Formation energy and product of resistivity and mean free path of crystals with the antifluorite structure

The following 7 crystals with the antifluorite structure are listed with their formation energy and product of resistivity and mean free path, as calculated in Quantum ESPRESSO 7.5 with PBEsol.

```
crystal  formation energy (eV/atom)  resistivity × mean free path (×10⁻¹⁶ Ω m²)
Ga2Au                         −0.25                                       10.25
Rh2P                          −0.82                                        9.62
Ir2P                          −0.44                                        9.14
In2Au                         −0.25                                       11.06
Fe2Ni                          0.54                                        7.58
Ga2Pt                         −0.58                                        8.07
Ir2Sb                          0.22                                       10.59
```

Formation energy: maximum 0.54 eV/atom (Fe2Ni), minimum −0.82 eV/atom (Rh2P). No clear connection between formation energy and product of resistivity and mean free path is apparent here.